For 20 crystals of three elements, we calculated the band gaps with r2SCAN in VASP 6.6.1, and the results are gathered in the table below. The mean atomic mass follows from the formula and does not depend on the calculations.

| crystal | structure | band gap (eV) | mean atomic mass (u) |
|---|---|---|---|
| H7N2F | Pca2_1 | 5.4 | 5 |
| KAgF2 | R-3m | 2.2 | 46 |
| GaB3As4 | Pmm2 | 0.7 | 50 |
| GaB2As3 | I-4m2 | 0.8 | 53 |
| B2BiP | R3m | 0.1 | 65 |
| BeSiSb2 | R3m | 0.0 | 70 |
| Ca2TeSe | P4/mmm | 2.1 | 72 |
| KSrBr3 | cubic perovskite | 4.4 | 73 |
| K2TeBr6 | Fm-3m | 2.1 | 76 |
| BeNiAg3 | cubic perovskite | 0.0 | 78 |
| GaBSb2 | I-42d | 0.6 | 81 |
| Ag2BrCl | R-3m | 1.3 | 83 |
| Cd3HgS4 | I-42m | 1.1 | 83 |
| NaSrI3 | cubic perovskite | 3.1 | 98 |
| BaAg2As2 | I4/mmm | 0.0 | 101 |
| In3SbAs2 | P3m1 | 0.0 | 103 |
| LuYAs2 | R-3m | 0.0 | 103 |
| BaTlBr3 | cubic perovskite | 3.4 | 116 |
| SrTlI3 | cubic perovskite | 2.9 | 135 |
| Sr2CdPt2 | Immm | 0.0 | 136 |

For this set of crystals, the band gap and the mean atomic mass vary without any clear link between them. For the 3 crystals that contain potassium, the mean band gap comes to 2.9 eV. The remaining crystals average 1.3 eV.